### Volume per atom, bulk modulus and shear modulus calculated for crystals that contain platinum

Using UPET, we computed the volume per atom, bulk modulus and shear modulus of 16 crystals that contain platinum at the PET-OMAD-S level. The results are listed in the table.

| crystal | structure | volume per atom (Å³) | bulk modulus (GPa) | shear modulus (GPa) |
|---|---|---|---|---|
| CsKPtC2 | P2/c | 25.66 | 39.7 | 17.79 |
| BaSrPt2As2 | P-3m1 | 24.29 | 72.1 | 25.09 |
| Pt2RhTe6 | C2/m | 24.12 | 63.4 | 23.72 |
| Pd2PtSnTe4 | P-1 | 23.94 | 57.6 | 17.47 |
| Pt2TeS | Fmmm | 22.13 | 97.4 | 19.17 |
| Mg3Pt2 | P6_3/mmc | 19.63 | 77.5 | 21.26 |
| AlInPt | half-Heusler | 19.49 | 112.9 | 27.68 |
| Ga3CdPt2 | Pn-3m | 18.42 | 115.1 | 16.34 |
| LiIn2Pt | Heusler | 17.27 | 94.2 | 27.57 |
| ZrPtSi | Pnma | 16.05 | 178.1 | 93.27 |
| Pt2SiGe | Pmc2_1 | 15.51 | 172.8 | 54.78 |
| AgPtW2 | Pmm2 | 15.42 | 260.0 | 97.50 |
| Zn3AlPt3Sn | Amm2 | 15.22 | 142.1 | 24.16 |
| Pt3WSi4 | Pm | 14.82 | 191.4 | 68.95 |
| GaPt3 | I4/mcm | 14.72 | 221.5 | 64.28 |
| Cu5Pt | P2/m | 12.08 | 167.8 | 54.63 |

The shear modulus ranges from 16.34 GPa for Ga3CdPt2 to 97.50 GPa for AgPtW2. For the majority of entries, a crystal whose shear modulus is higher than that of another also has a higher bulk modulus. Comparing BaSrPt2As2 and Ga3CdPt2 shows a deviation from this behaviour, since BaSrPt2As2 combines a higher shear modulus (25.09 GPa against 16.34 GPa) with a bulk modulus that is lower (72.1 GPa against 115.1 GPa). A mean shear modulus of 72.33 GPa is found for the 3 crystals that contain silicon, and one of 33.59 GPa for all others.